Computed minimum direct gap and volume per atom for a set of crystals that contain oxygen

The following table summarises calculated minimum direct gap and volume per atom for 12 crystals that contain oxygen, obtained with LDA in VASP. Volumes calculated with LDA tend to be slightly smaller than measured, so that the densities come out slightly too high.

```
crystal             minimum direct gap (eV)  volume per atom (Å³)
Al2Cd3SiO8 (Cm)                         1.2                 10.95
Ba2NbBiO6 (Fm-3m)                       2.0                 15.44
Ca2TaAlO6 (P4/mmm)                      2.2                 11.27
CuScO2 (P6_3/mmc)                       2.3                 12.23
VCd2AsO7 (C2/m)                         2.9                 13.46
ScTaO4 (P-4m2)                          2.9                 10.15
SiGeO4 (P-42_1m)                        3.3                  8.44
Ca2LaTaO6 (C2/m)                        3.5                 13.71
HfGeO4 (I-4m2)                          3.6                 11.97
SiGeN2O (Cc)                            4.0                 12.66
SrHfO3 (I4/mcm)                         4.1                 13.10
YScAl2O6 (P-3m1)                        4.4                 10.74
```

Here the minimum direct gap varies without any evident dependence on the volume per atom. For Al2Cd3SiO8 and YScAl2O6, the volume per atom takes almost the same value (10.95 Å³ and 10.74 Å³), whereas the minimum direct gap clearly does not (1.2 eV and 4.4 eV).